The band gaps shown below were computed for 20 crystals that contain selenium using HSE06@PBE in GPAW 26.7.0. The crystal structures entering these calculations had been relaxed with PBEsol in a prior step. The mean atomic mass is not a result of the calculations but follows directly from the chemical formula.

| crystal | structure | mean atomic mass (u) | band gap (eV) |
|---|---|---|---|
| In2CdSe4 | Aem2 | 94.0 | 1.5 |
| Pb3Te2Se | P-6m2 | 159.3 | 0.8 |
| OsSe2 | Pnnm | 116.1 | 0.9 |
| Mg4Te3Se | Pmm2 | 69.9 | 2.8 |
| Rb4ZrSe4 | P-43m | 83.2 | 3.6 |
| Hf2Se3S | C2 | 104.3 | 2.6 |
| Mg2TeSe | P-4m2 | 63.8 | 2.8 |
| CsLiSe | P4/nmm | 72.9 | 3.4 |
| MgZn5Se6 | R3 | 68.8 | 2.5 |
| Na2Se | antifluorite | 41.7 | 3.0 |
| Ca4SeS3 | Pm-3m | 41.9 | 3.4 |
| NaTlSb2Se4 | C2/m | 98.3 | 0.6 |
| Cs3Bi7Se12 | Cm | 127.7 | 1.0 |
| CdSnSe2 | R3m | 97.3 | 1.1 |
| Cd2SeS | Pmc2_1 | 84.0 | 1.7 |
| Zn2CdSe3 | P3m1 | 80.0 | 1.7 |
| ZnCd7Se8 | P3m1 | 92.8 | 1.5 |
| Zn6SeS5 | P3m1 | 52.6 | 2.7 |
| Zn8SeS7 | P3m1 | 51.7 | 2.8 |
| CsRbSe | P4/nmm | 99.1 | 2.7 |

The largest band gap in the table belongs to Rb4ZrSe4 (3.6 eV), and the smallest to NaTlSb2Se4 (0.6 eV). On the whole, the mean atomic mass is lower where the band gap is larger, although the trend is not strict. Not every pair follows this pattern. Although Rb4ZrSe4 has a larger band gap than Zn6SeS5, 3.6 eV versus 2.7 eV, its mean atomic mass of 83.2 u is higher than that of Zn6SeS5, which is 52.6 u. If we separate the 5 crystals that contain cadmium from the rest, their mean band gap is 1.5 eV, against 2.4 eV for the others.